Lattice parameter c, mean nearest-neighbour distance and density of crystals of the WC type

The table lists the lattice parameter c, mean nearest-neighbour distance and density of 7 crystals of the WC type. All values were calculated with rVV10 in VASP.

| crystal | c (Å) | mean nearest-neighbour distance (Å) | density (g/cm³) |
|---|---|---|---|
| FePt | 4.3942 | 2.71 | 14.4 |
| HfV | 4.5183 | 2.88 | 10.2 |
| FePd | 4.3570 | 2.69 | 9.5 |
| FeNi | 4.1469 | 2.52 | 8.3 |
| VAl | 4.4122 | 2.72 | 4.4 |
| AlN | 2.5921 | 2.10 | 3.7 |
| BN | 2.2425 | 1.83 | 3.4 |

Of all crystals in the table, HfV has the largest lattice parameter c, at 4.5183 Å. The smallest lattice parameter c belongs to BN, at 2.2425 Å. Every crystal holds the same place in the order by lattice parameter c as in the order by mean nearest-neighbour distance. In FeNi 4.1469 Å, FePd 4.3570 Å, FePt 4.3942 Å, one element moves down its group. At each step the lattice parameter c increases.